Below are the work function and density of states near the Fermi level for 8 films with (110) faces. All values are my own calculations, done with PBEsol in VASP.

```
crystal,crystal structure,film,work function (eV),DOS within 0.2 eV of the Fermi level (states/eV per atom)
TiC(110),rock salt,9.1 Å,3.9,0.4
Li(110),–,"11 Å, Li at the surface",3.0,0.5
Ti2FeCo(110),–,"8 Å, Co at the surface",4.4,0.5
Ti2Fe3Co5(110),–,"10 Å, Ti at the surface",4.3,0.8
FeRh(110),–,"8 Å, Fe at the surface",4.9,0.9
TiFe(110),–,"8 Å, Fe at the surface",4.6,0.9
CoCuPt2(110),Pmmm,8.6 Å,5.3,1.0
CoNi(110),P4/mmm,8.6 Å,4.9,1.3
```

As a rule in this table, a larger work function goes together with a higher density of states near the Fermi level. TiC(110) and Li(110) go against this. TiC(110) has the larger work function of the two, 3.9 eV compared with 3.0 eV, but its density of states near the Fermi level, 0.4 states/eV per atom, is lower than the 0.5 states/eV per atom of Li(110).